## Data on minimum direct gaps for crystals that contain calcium

Using the unnamed code with B3LYP, we calculated the minimum direct gaps of 6 crystals that contain calcium, and the results are collected in the table. Geometries come from an earlier relaxation with PBE. Unlike the other columns, the mean atomic mass comes directly from the formula, not from calculation.

| crystal | structure | mean atomic mass (u) | minimum direct gap (eV) |
|---|---|---|---|
| CaHf2PbO6 | P4/mmm | 70 | 5.093 |
| BaCaHf2O6 | P4/mmm | 63 | 5.607 |
| SrCaHf2O6 | P4/mmm | 58 | 5.704 |
| NaCa2Ta3O10 | P4/mmm | 50 | 4.403 |
| NaCaAsO4 | Pnma | 29 | 5.711 |
| CaCrO4 | I4_1/amd | 26 | 3.938 |

Between mean atomic mass and minimum direct gap, the table shows no evident link. NaCaAsO4 has the largest minimum direct gap in the table, at 5.711 eV, and CaCrO4 the smallest, at 3.938 eV.